For 15 point defects in crystals that contain selenium, the outward shift of the neighbours and defect formation energy were calculated with PBE+D3(BJ), using VASP 6.6.1, and are collected in the table that follows.

\begin{tabular}{lrrrr}
\hline
crystal & crystal structure & defect & mean outward shift of neighbours (Å) & defect formation energy (eV) \\
\hline
Pt2Sn2Se7S & P3m1 & Pt vacancy (next to 3 S and 3 Se), cell of 35 atoms & 0.08 & 3.408 \\
Sb4Te3Se3 & C2/m & Sb vacancy (next to 2 Se and 4 Te), cell of 29 atoms & 0.00 & 1.475 \\
WSe2 & P6\_3/mmc & W vacancy, +2.4\% biaxial strain in the (0001) plane, cell of 23 atoms & -0.02 & 3.143 \\
In2SeS & P-6m2 & In vacancy (next to 1 In and 3 S), cell of 31 atoms & 0.13 & 2.920 \\
WMo3Se8 & Pmm2 & Se vacancy (site 1 of 4), cell of 23 atoms & -0.05 & 3.165 \\
PtSe2 & CdI2 type & Se-on-Pt antisite, +1.5\% biaxial strain in the (0001) plane, cell of 27 atoms & 0.18 & 2.139 \\
HfSe2 & CdI2 type & Hf vacancy, −1.5\% biaxial strain in the (0001) plane, cell of 26 atoms & 0.04 & 6.669 \\
Al2SeS & P-6m2 & Al vacancy (next to 1 Al and 3 Se), cell of 31 atoms & -0.68 & 2.493 \\
TaW2MoSe8 & Pmm2 & W vacancy (site 2 of 2), cell of 23 atoms & -0.04 & 4.851 \\
W2Mo2Se7S & P3m1 & Se-on-Mo antisite (site 2 of 2), cell of 36 atoms & 0.15 & 4.981 \\
WMo3Se2S6 & P3m1 & Mo vacancy (site 2 of 3), cell of 35 atoms & -0.01 & 5.747 \\
Hf3SeS5 & Cm & Hf vacancy (next to 5 S and 1 Se), cell of 26 atoms & 0.07 & 7.927 \\
ZrSnSe4 & P-3m1 & Se vacancy (site 1 of 4), cell of 35 atoms & 0.06 & 1.291 \\
MoSeS & P3m1 & Se vacancy (site 2 of 4), cell of 35 atoms & -0.03 & 2.782 \\
Ti2SeS3 & P3m1 & S-on-Se antisite, cell of 24 atoms & -0.04 & -0.400 \\
\hline
\end{tabular}

No clear tendency links the defect formation energy with the outward shift of the neighbours in this set of crystals. The defect formation energy ranges from −0.400 eV for the S-on-Se antisite in Ti2SeS3 to 7.927 eV for the Hf vacancy in Hf3SeS5.

We treat the defects as neutral and give their energies for the exchange of atoms with the pure elements.